This table collects minimum direct gap, effective electron mass, effective hole mass and mean nearest-neighbour distance for 9 crystals of space group C2/m, each calculated with r2SCAN+D3(BJ) in VASP.

```
crystal,minimum direct gap (eV),electron mass (mₑ),hole mass (mₑ),mean nearest-neighbour distance (Å)
Bi6Te7Se2,0.8,0.137,0.20,2.991
Hf4TiSe10,0.3,0.626,0.25,2.626
Ga2SeS,1.7,0.184,0.39,2.364
BiBr,1.0,0.221,0.46,2.940
PtSnS4,1.6,0.445,0.53,2.422
AlTe,2.0,0.448,0.54,2.603
WMoTeSe3,1.2,0.561,1.08,2.559
Pt3SnS8,1.5,0.504,1.10,2.403
NbSeSBr2,1.2,1.339,1.81,2.458
```

At the top of the range in minimum direct gap stands AlTe with 2.0 eV. At the bottom stands Hf4TiSe10 with 0.3 eV. On the whole, minimum direct gap runs against mean nearest-neighbour distance: where the mean nearest-neighbour distance is larger, the minimum direct gap tends to be smaller. Compare AlTe with Pt3SnS8. AlTe has the larger mean nearest-neighbour distance, 2.603 Å against 2.403 Å, and still its minimum direct gap of 2.0 eV is larger than the 1.5 eV of Pt3SnS8. Similar mean nearest-neighbour distances (2.626 Å for Hf4TiSe10, 2.603 Å for AlTe) do not bring similar minimum direct gaps here: 0.3 eV against 2.0 eV. A mean minimum direct gap of 1.0 eV holds for the 5 crystals that contain selenium, against 1.5 eV for the rest.